**Crystals with the wurtzite structure: Young's modulus and lattice parameter c**

Below are the Young's modulus and lattice parameter c of 8 crystals with the wurtzite structure. All values were calculated with SevenNet-l3i5 using SevenNet.

| crystal | Young's modulus (GPa) | c (Å) |
|---|---|---|
| MoN | 130.59 | 6.2187 |
| CdS | 41.28 | 6.8619 |
| BN | 669.70 | 4.2224 |
| SiGe | 98.06 | 6.4854 |
| CdTe | 30.64 | 7.6661 |
| TaAs | 93.75 | 8.5237 |
| MgTe | 29.19 | 7.4841 |
| CuI | 36.88 | 7.0398 |

With 669.70 GPa, BN has the highest Young's modulus listed, while MgTe has the lowest at 29.19 GPa. The table shows a tendency for a larger lattice parameter c to go along with a lower Young's modulus. Against the tendency, TaAs has a larger lattice parameter c than MgTe (8.5237 Å against 7.4841 Å) and still a Young's modulus that is higher, 93.75 GPa against 29.19 GPa.